Exercise: maximum zone-centre phonon frequency without LO shift and band gap for a set of crystals of space group Imm2

The values in the table were not taken from experiment but calculated with PBEsol in VASP 6.6.1: they gave the maximum zone-centre phonon frequency without LO shift and band gap of 6 crystals of space group Imm2. Unlike the other columns, the mean atomic mass was not calculated but taken from the chemical formula.

```json
[
  {"crystal": "GaIn2BiSb2", "max. phonon at Γ, no LO shift (cm⁻¹)": 193, "band gap (eV)": 0.000, "mean atomic mass (u)": 125.3},
  {"crystal": "GaIn2SbN2", "max. phonon at Γ, no LO shift (cm⁻¹)": 538, "band gap (eV)": 0.000, "mean atomic mass (u)": 74.9},
  {"crystal": "In5P3N2", "max. phonon at Γ, no LO shift (cm⁻¹)": 493, "band gap (eV)": 0.000, "mean atomic mass (u)": 69.5},
  {"crystal": "SiGe2", "max. phonon at Γ, no LO shift (cm⁻¹)": 402, "band gap (eV)": 0.432, "mean atomic mass (u)": 57.8},
  {"crystal": "Ga2InN3", "max. phonon at Γ, no LO shift (cm⁻¹)": 647, "band gap (eV)": 0.690, "mean atomic mass (u)": 49.4},
  {"crystal": "Si5Sn", "max. phonon at Γ, no LO shift (cm⁻¹)": 496, "band gap (eV)": 0.217, "mean atomic mass (u)": 43.2}
]
```

As a rule, though not without exceptions, the crystals with the higher mean atomic mass were those with the smaller band gap. This did not hold for SiGe2 and Si5Sn. Although the mean atomic mass was higher for SiGe2 (57.8 u) than for Si5Sn (43.2 u), the band gap of SiGe2 (0.432 eV) was larger than that of Si5Sn (0.217 eV). With PBEsol, calculated band gaps tend to come out smaller than the measured values.